A table of effective hole mass and minimum direct gap for crystals that contain arsenic

The effective hole mass and minimum direct gap shown for these 8 crystals that contain arsenic are calculated values, obtained with LDA in VASP. All geometries had first been relaxed with PBE, a different method from the one used here.

```
crystal      structure  hole mass (mₑ)  minimum direct gap (eV)
Li2TaAsO6          R-3           2.496                     3.02
PbAs2S4           Pnma           0.810                     0.87
Al7As6P           Imm2           0.372                     1.34
Al3Ga2AsP4         R3m           0.229                     1.23
Al3GaB2As6          Cm           0.191                     0.31
Ga6AsP5             Cm           0.164                     0.88
LiGaAsI            R3m           0.140                     0.56
Al2Ga2InAs5         Cm           0.072                     0.36
```

As a rule, though not without exceptions, the minimum direct gap is larger where the effective hole mass is larger. PbAs2S4 and Al3Ga2AsP4 do not fit the pattern. The effective hole mass of PbAs2S4, 0.810 mₑ, is larger than that of Al3Ga2AsP4, 0.229 mₑ, but its minimum direct gap is smaller: 0.87 eV versus 1.23 eV.

Averaged over the 5 crystals that contain gallium, the minimum direct gap comes to 0.67 eV. For the others it is 1.74 eV. At the top stands Li2TaAsO6, whose minimum direct gap of 3.02 eV is the largest in the table. At the other end lies Al3GaB2As6, at 0.31 eV. These results say nothing about whether each crystal can be made. Some of them have so far existed only on paper.